Calculated work function and density of states near the Fermi level for films with (100) faces

This page lists the work function and density of states near the Fermi level of 13 films with (100) faces. I calculated all values with r2SCAN+SOC in the unnamed code. I used structures that had already been relaxed with PBEsol.

| crystal | crystal structure | film | work function (eV) | DOS within 0.2 eV of the Fermi level (states/eV per atom) |
|---|---|---|---|---|
| TaMo2(100) | Fmmm | 4.8 Å | 4.0 | 1.339 |
| Pt2SiGe(100) | – | 7 Å, Ge at the surface | 4.9 | 0.394 |
| SrRu2As2(100) | I4/mmm | 8.3 Å | 4.0 | 0.756 |
| ThCu2Ge2(100) | – | 8 Å, Cu at the surface | 4.1 | 0.466 |
| CuAg2Sn(100) | P2_1/m | 9.8 Å | 4.4 | 0.256 |
| LaSi2(100) | I4_1/amd | 10.7 Å | 3.5 | 0.489 |
| ZrTiN(100) | Cmmm | 10.4 Å | 3.6 | 0.575 |
| TlCu2Se2(100) | I4/mmm | 5.7 Å | 5.3 | 0.468 |
| ZrHfCu(100) | I4mm | 4.7 Å | 3.6 | 1.265 |
| Nb4CN2(100) | I-4m2 | 6.6 Å | 3.3 | 0.484 |
| TiZnTe4(100) | P2/m | 17.7 Å | 5.2 | 0.448 |
| Sn3Pb2Sb5(100) | – | 15 Å, Pb at the surface | 4.1 | 0.403 |
| W3Si5Ge(100) | Fmm2 | 9.1 Å | 4.3 | 0.462 |

Sorting by density of states near the Fermi level puts the crystals roughly, but not exactly, in order of falling work function. TaMo2(100) does not fit the trend. Compared with Nb4CN2(100), its density of states near the Fermi level is higher (1.339 states/eV per atom against 0.484 states/eV per atom), while its work function is larger (4.0 eV against 3.3 eV). For ThCu2Ge2(100) the density of states near the Fermi level is 0.466 states/eV per atom and for TlCu2Se2(100) it is 0.468 states/eV per atom, nearly the same, while the work function is 4.1 eV for ThCu2Ge2(100) and 5.3 eV for TlCu2Se2(100). Of all entries, TaMo2(100) has the highest density of states near the Fermi level, at 1.339 states/eV per atom, and CuAg2Sn(100) has the lowest, at 0.256 states/eV per atom.